Calculations with PBEsol, performed in VASP 6.6.1, provide the formation energy and volume per atom of the 17 crystals that contain silicon gathered in the following table.

| crystal | structure | formation energy (eV/atom) | volume per atom (Å³) |
|---|---|---|---|
| ZrSiGe2O8 | Cmm2 | -2.357 | 9.9 |
| GaInSiO4 | C2/m | -1.790 | 14.4 |
| Co2PtRuSi8 | P4/mmm | -0.516 | 13.8 |
| Zr5SiSn3 | P6_3/mcm | -0.806 | 20.7 |
| TiTaWSi6 | P2 | -0.565 | 13.8 |
| ZrSiO4 | Ima2 | -3.002 | 25.4 |
| ZnSiN2 | R-3m | -0.523 | 8.6 |
| Co2Si | Pnma | -0.545 | 10.2 |
| MgCo6Si6 | P6/mmm | -0.567 | 11.6 |
| Ni4Si3Ge | P2_1 | -0.530 | 12.1 |
| Si2GeSn5 | I-42m | 0.093 | 29.2 |
| CoPtRu2Si8 | R3m | -0.444 | 14.4 |
| Si3PbO8 | C2 | -2.290 | 15.4 |
| Ti4Si7Ge | C2 | -0.642 | 14.0 |
| Nb3Cr3Si2 | R32 | -0.343 | 13.7 |
| CuSiP2 | I-42d | -0.136 | 17.5 |
| TiSiO4 | Pmc2_1 | -2.954 | 18.7 |

There is no evident connection here between the volume per atom and the formation energy. The volume per atom ranges from 8.6 Å³ for ZnSiN2 to 29.2 Å³ for Si2GeSn5.

Whether all of these crystals can be prepared is not something these calculations can show, and a number of them exist only on paper.